This table holds the band gaps for 9 crystals of space group P-43m. None of it is measured: the numbers were computed with TPSS, using VASP 6.6.1. The atomic positions and cell shapes used here were obtained earlier with r2SCAN. No calculation is needed for the mean atomic mass: it follows from the chemical formula.

| crystal | mean atomic mass (u) | band gap (eV) |
|---|---|---|
| In4Sb3As | 112 | 0.00 |
| In4SbAs3 | 101 | 0.00 |
| V4Fe4Bi3Sb | 98 | 0.42 |
| In4As3N | 87 | 0.00 |
| In4AsN3 | 72 | 0.00 |
| Si3Ge5 | 56 | 0.44 |
| Si5Ge3 | 45 | 0.53 |
| Si7Ge | 34 | 0.46 |
| H4BrN | 16 | 4.50 |

Split the table in two: the 4 crystals that contain indium average 0.00 eV in band gap, and the rest average 1.27 eV. If you sort by mean atomic mass, you will see the band gap fall as the mean atomic mass rises for most of the crystals, though not for every one. An exception to watch for is V4Fe4Bi3Sb. Its mean atomic mass of 98 u is above the 72 u of In4AsN3, and still its band gap (0.42 eV) is larger than that of In4AsN3 (0.00 eV).